Films with (110) faces compared by band gap and electron affinity

The rows hold 16 films with (110) faces. Their band gap and electron affinity are calculated values, obtained with PBE in VASP. The structures were relaxed beforehand with PBEsol.

\begin{tabular}{lrrrr}
\hline
crystal & crystal structure & film & band gap (eV) & electron affinity (eV) \\
\hline
TaBO4(110) & I4\_1/amd & 13.2 Å & 3.39 & 4.6 \\
Sb4Te3Se3(110) & P-1 & 14.0 Å & 0.36 & 4.4 \\
Zn2SO(110) & P4/mmm & 4.7 Å & 1.38 & 4.3 \\
ZnSe2(110) & Pa-3 & 4.4 Å & 1.02 & 4.2 \\
CuCl(110) & zinc blende & 9.4 Å & 1.16 & 4.1 \\
Al3Sb2P(110) & Cmc2\_1 & 12.5 Å & 1.24 & 3.9 \\
GaAgTe2(110) & I-42d & 8.9 Å & 1.24 & 3.9 \\
Sn(110) & diamond & 6.9 Å, H-capped & 0.85 & 3.8 \\
ScPO4(110) & I4\_1/amd & 4.7 Å & 4.19 & 3.6 \\
SiC(110) & zinc blende & 9.2 Å, H-capped & 2.02 & 3.1 \\
Sc2Si2O7(110) & C2/m & 15.2 Å & 4.12 & 3.1 \\
LiAlF4(110) & – & 9 Å, F at the surface & 6.69 & 3.0 \\
CaTe(110) & – & 9 Å, Ca at the surface & 1.58 & 2.8 \\
MgSiN2(110) & I-42d & 14.7 Å & 2.75 & 2.6 \\
Mg2P2O7(110) & C2/m & 10.0 Å & 4.95 & 2.4 \\
SrF2(110) & fluorite & 14.3 Å & 5.53 & 0.9 \\
\hline
\end{tabular}

No crystal in the table exceeds TaBO4(110) in electron affinity, at 4.6 eV. None falls below SrF2(110), at 0.9 eV. Where the electron affinity is larger, the band gap is mostly smaller. Compare TaBO4(110) with Sn(110). The electron affinity is 4.6 eV for TaBO4(110) and 3.8 eV for Sn(110). The band gap is 3.39 eV and 0.85 eV. So TaBO4(110) has the larger electron affinity and yet the larger band gap.